## Calculated density of states near the Fermi level, change in volume per atom and distance to the site's neighbours of point defects in crystals that contain aluminium

The table below lists the density of states near the Fermi level, change in volume per atom and distance to the site's neighbours of 10 point defects in crystals that contain aluminium, as calculated with PBEsol in CP2K 2026.2.

```
crystal  crystal structure                      defect  DOS within 0.4 eV of the Fermi level (states/eV per atom)  change in volume (%)  mean distance to neighbours (Å)
AlCu                  C2/m                      20% Hg                                                      0.239                   4.6                           2.7756
Al4Ni3                C2/m                    16.7% Pd                                                      0.261                   2.9                           2.6976
Ta3AlC2           P6_3/mmc                    16.7% Zr                                                      0.300                   3.2                           2.2414
NbAl6W              P4/mmm                    8.33% Zn                                                      0.328                  −0.8                           2.7708
Al2Cu               I4/mcm                      25% Ir                                                      0.382                   2.1                           2.5538
CaAl2          cubic Laves                    12.5% Zr                                                      0.448                  −2.8                           3.2601
Al                     fcc                    6.25% Ta                                                      0.450                  −0.6                           2.8414
LuAl2          cubic Laves  Ca-doped, cell of 24 atoms                                                      0.494                   1.3                           3.2810
AlW3C2            P6_3/mmc                    16.7% Cr                                                      0.660                  −2.8                           1.9142
ZrAlCu                Imma                      25% Hf                                                      0.921                  −0.5                           3.0391
```

The change in volume per atom and the density of states near the Fermi level tend to move in opposite directions: where the change in volume per atom is larger, the density of states near the Fermi level is mostly lower. One exception is ZrAlCu with 25% Hf. Its change in volume per atom of −0.5 % exceeds the −2.8 % of CaAl2 with 12.5% Zr, while its density of states near the Fermi level, at 0.921 states/eV per atom, is higher than that of CaAl2 with 12.5% Zr, at 0.448 states/eV per atom.